This entry gives the calculated band gap, mean nearest-neighbour distance and formation energy for 10 crystals that contain magnesium, obtained with r2SCAN in the unnamed code.

```
crystal     structure  band gap (eV)  mean nearest-neighbour distance (Å)  formation energy (eV/atom)
MgTl2As2         R-3m          0.000                               2.8057                       -0.16
Mg2AsH         P4/mmm          0.000                               2.2731                       -0.50
MgHgS2         P4/mmm          0.000                               2.6917                       -0.83
Mg4Bi2O        I4/mmm          0.248                               2.4207                       -0.97
MgZn5Te3S3       P31m          0.715                               2.4390                       -0.76
MgHfN2       I4_1/amd          1.192                               2.1965                       -1.68
MgCdTeS            Cm          1.721                               2.5709                       -1.02
MgSnPbBr6        P312          2.242                               2.7809                       -1.25
Ba2MgS3         P-3m1          2.402                               2.9670                       -2.06
MgPb2Br6        P-31m          2.715                               2.7860                       -1.34
```

In most pairs of crystals, the one with the higher formation energy has the smaller band gap. MgSnPbBr6 runs against this trend. Its formation energy is higher than that of MgHfN2 (-1.25 eV/atom against -1.68 eV/atom), yet its band gap is larger (2.242 eV against 1.192 eV).